For 8 crystals of space group Pmmm, the table gives the density of states near the Fermi level and Fermi velocity that GPAW 26.7.0 yields at the LDA level. The crystal structures stem from an earlier PBE relaxation. The formula alone fixes the mean atomic mass, so the calculations do not affect it.

| crystal | DOS within 0.2 eV of the Fermi level (states/eV per atom) | mean Fermi velocity (×10⁵ m/s) | mean atomic mass (u) |
|---|---|---|---|
| HfTaSi2 | 0.5 | 5.8 | 103.90 |
| Ta2ZnGe | 0.5 | 5.0 | 124.98 |
| Fe2NiPt | 0.7 | 3.8 | 91.37 |
| CoNiW2 | 0.7 | 3.8 | 121.33 |
| TaCoRhRu | 1.0 | 3.7 | 110.97 |
| CoNiMo2 | 0.8 | 3.5 | 77.38 |
| MnFeNiPt | 1.3 | 2.7 | 91.14 |
| MnCoNiPt | 1.4 | 2.3 | 91.91 |

The Fermi velocity ranges from 2.3 ×10⁵ m/s for MnCoNiPt to 5.8 ×10⁵ m/s for HfTaSi2. Where the density of states near the Fermi level is higher, the Fermi velocity is usually lower. An exception is TaCoRhRu, whose density of states near the Fermi level of 1.0 states/eV per atom is higher than that of CoNiMo2 (0.8 states/eV per atom), while its Fermi velocity, 3.7 ×10⁵ m/s, is higher than that of CoNiMo2, 3.5 ×10⁵ m/s. For the 3 crystals that contain tantalum, the mean Fermi velocity is 4.8 ×10⁵ m/s, while the remaining crystals average 3.2 ×10⁵ m/s.